**Results for crystals of space group Pm: Debye temperature and minimum optical phonon frequency**

For 6 crystals of space group Pm we compute the Debye temperature and minimum optical phonon frequency with MACE-MPA-0 in MACE. The table gives the values.

```
crystal      elastic Debye temperature (K)  min. optical phonon at Γ (cm⁻¹)
Ta2NbV2CrC4                          524.1                              105
Ta4CoNi3Si4                          452.1                               86
Mg4ZnCdAs4                           252.4                               45
ZrTi3Si3Ge                           533.0                              122
MgBe3O4                              914.4                              219
Nb3V3S8                              408.6                               71
```

Without a single exception, the crystals stand in the same order by minimum optical phonon frequency as by Debye temperature. MgBe3O4 has the highest Debye temperature in the table (914.4 K), and Mg4ZnCdAs4 has the lowest Debye temperature (252.4 K).